This table holds calculated values for 13 point defects in crystals that contain sulfur. It gives their change in volume per atom and distance to the site's neighbours. PET-MAD-S 1.6+D3(BJ) in UPET 0.3.1 was used.

```json
[
  {"crystal": "MgZnCd2S4", "crystal structure": "Pm", "defect": "25% Cl, −1.2% biaxial strain in the (001) plane", "change in volume (%)": 6.0, "mean distance to neighbours (Å)": 2.680},
  {"crystal": "ZrHfSe2S2", "crystal structure": "P-3m1", "defect": "Cl-doped, cell of 24 atoms", "change in volume (%)": -0.9, "mean distance to neighbours (Å)": 2.664},
  {"crystal": "ZrSnSe3S", "crystal structure": "P3m1", "defect": "Br-doped, −1% biaxial strain in the (0001) plane, cell of 24 atoms", "change in volume (%)": 0.1, "mean distance to neighbours (Å)": 2.813},
  {"crystal": "W2SeS3", "crystal structure": "P-3m1", "defect": "4.17% As", "change in volume (%)": 0.3, "mean distance to neighbours (Å)": 2.549},
  {"crystal": "ZrHf3Se4S4", "crystal structure": "P3m1", "defect": "P-doped, cell of 36 atoms", "change in volume (%)": -0.1, "mean distance to neighbours (Å)": 2.512},
  {"crystal": "ZnS", "crystal structure": "P6_3mc", "defect": "12.5% P", "change in volume (%)": 0.2, "mean distance to neighbours (Å)": 2.354},
  {"crystal": "ZrSeS", "crystal structure": "C2/m", "defect": "Br-doped, cell of 36 atoms", "change in volume (%)": 1.0, "mean distance to neighbours (Å)": 2.840},
  {"crystal": "Ga3InSe3S", "crystal structure": "P3m1", "defect": "16.7% Hg", "change in volume (%)": 0.9, "mean distance to neighbours (Å)": 2.669},
  {"crystal": "W2Se3S", "crystal structure": "P3m1", "defect": "25% Bi", "change in volume (%)": 6.5, "mean distance to neighbours (Å)": 2.912},
  {"crystal": "HfSnS4", "crystal structure": "P3m1", "defect": "Zr-doped, cell of 24 atoms", "change in volume (%)": 0.1, "mean distance to neighbours (Å)": 2.564},
  {"crystal": "WS2", "crystal structure": "R3m", "defect": "4.17% Sb", "change in volume (%)": 2.2, "mean distance to neighbours (Å)": 2.742},
  {"crystal": "WMoSe2S2", "crystal structure": "Pm", "defect": "12.5% P", "change in volume (%)": 0.2, "mean distance to neighbours (Å)": 2.408},
  {"crystal": "Cu2ZnSnS4", "crystal structure": "I-4", "defect": "12.5% Si", "change in volume (%)": -1.3, "mean distance to neighbours (Å)": 2.163}
]
```

- The largest value of the distance to the site's neighbours is 2.912 Å, for W2Se3S with 25% Bi. The smallest is 2.163 Å, for Cu2ZnSnS4 with 12.5% Si.
- The change in volume per atom and the distance to the site's neighbours tend to rise together. A larger change in volume per atom mostly goes with a larger distance to the site's neighbours.
- The tendency does not hold for ZnS with 12.5% P and Cl-doped ZrHfSe2S2. The change in volume per atom of ZnS with 12.5% P is larger (0.2 %, against −0.9 % for Cl-doped ZrHfSe2S2). Its distance to the site's neighbours is smaller (2.354 Å, against 2.664 Å).
- The mean distance to the site's neighbours is 2.399 Å for the crystals that contain zinc. There are 3 of them. The mean for all other crystals is 2.667 Å.